## Surface energy, density of states near the Fermi level and work function of films with (110) faces

For 9 films with (110) faces, the table gives the surface energy, density of states near the Fermi level and work function, as calculated with rev-vdW-DF2 in CP2K 2026.2.

\begin{tabular}{lrrrrr}
\hline
crystal & crystal structure & film & surface energy (J/m²) & DOS within 0.2 eV of the Fermi level (states/eV per atom) & work function (eV) \\
\hline
HfTiN2(110) & P4/mmm & 4.4 Å & 1.8 & 0.557 & 2.798 \\
Hf2CN(110) & P4/mmm & 9.1 Å & 1.9 & 0.183 & 3.269 \\
CaHg(110) & CsCl type & 13.1 Å & 0.7 & 0.602 & 3.332 \\
HfPdBi(110) & I4mm & 11.9 Å & 1.2 & 0.671 & 4.144 \\
Ti2AlCu(110) & Pmmm & 9.2 Å & 1.9 & 1.129 & 4.407 \\
WSiGe(110) & I4mm & 9.2 Å & 2.2 & 0.617 & 4.669 \\
TiNbGa2(110) & Pmmm & 9.1 Å & 1.7 & 0.855 & 4.863 \\
InP(110) & rock salt & 5.9 Å & 0.9 & 0.720 & 4.887 \\
W(110) & bcc & 6.7 Å & 3.7 & 0.893 & 5.084 \\
\hline
\end{tabular}

Work function and density of states near the Fermi level mostly rise together: a larger work function usually means a higher density of states near the Fermi level. An exception: the work function of InP(110) is larger than that of Ti2AlCu(110) (4.887 eV against 4.407 eV), but its density of states near the Fermi level is lower (0.720 states/eV per atom against 1.129 states/eV per atom). Average work function of the 3 crystals that contain hafnium: 3.404 eV. Of the others: 4.540 eV.